For this exercise I calculated the formation energies of 7 crystals of space group Pmmm with PBEsol, running CP2K, and collected the results in the table below. The mean atomic mass in the table is not a result of the calculations. It follows from the formula alone.

| crystal | mean atomic mass (u) | formation energy (eV/atom) |
|---|---|---|
| Ta3Si5 | 85.41 | -0.287 |
| HfTiSi2 | 70.63 | -0.579 |
| ZrNb7N8 | 53.35 | -1.314 |
| Ti3NbSi4 | 43.61 | -0.571 |
| Y3Sc4InN8 | 42.09 | -1.707 |
| Y3Sc4GaN8 | 39.27 | -1.728 |
| Y3Sc4AlN8 | 36.60 | -1.856 |

A higher mean atomic mass tends to come with a higher formation energy here, although the pattern is not strict. Among the exceptions I count HfTiSi2 and Ti3NbSi4. Here the crystal with the higher mean atomic mass, HfTiSi2 (70.63 u against 43.61 u), has the lower formation energy (-0.579 eV/atom against -0.571 eV/atom). I find a steady rise in the formation energy along Y3Sc4AlN8 -1.856 eV/atom, Y3Sc4GaN8 -1.728 eV/atom, Y3Sc4InN8 -1.707 eV/atom, a series in which just one element moves down a group.